## Crystals that contain cerium: calculated formation energy and density of states near the Fermi level

For 9 crystals that contain cerium, we calculated the formation energy and density of states near the Fermi level using PBEsol as implemented in VASP 6.6.1, and the results are collected here.

```
crystal,formation energy (eV/atom),DOS within 0.2 eV of the Fermi level (states/eV per atom)
CePt (R-3m),-0.39,1.503
CeVO3 (cubic perovskite),-2.89,1.546
CeHfN2 (P4/mmm),-1.65,0.692
CeGa2Ni2 (I4/mmm),-0.49,1.647
CeCo2Si2 (I4/mmm),-0.80,1.283
CeHgPd (P-62m),-0.60,2.570
Ca3Ce3Sn2 (Pmmm),-0.28,2.466
Ce3Tl (Cu3Au type),-0.09,3.320
CeSm (P4/mmm),0.16,5.110
```

The density of states near the Fermi level and the formation energy broadly rise together: where the density of states near the Fermi level is higher, the formation energy is mostly higher. An exception appears for CeVO3 and CeCo2Si2, where CeVO3 has the higher density of states near the Fermi level (1.546 states/eV per atom against 1.283 states/eV per atom) but a lower formation energy (-2.89 eV/atom against -0.80 eV/atom). Another counterexample comes from CeHgPd and CePt. Although CeHgPd shows the higher density of states near the Fermi level of the two, at 2.570 states/eV per atom against 1.503 states/eV per atom, its formation energy is lower, with -0.60 eV/atom for CeHgPd and -0.39 eV/atom for CePt. Among these crystals, CeSm has the highest formation energy (0.16 eV/atom) and CeVO3 the lowest (-2.89 eV/atom).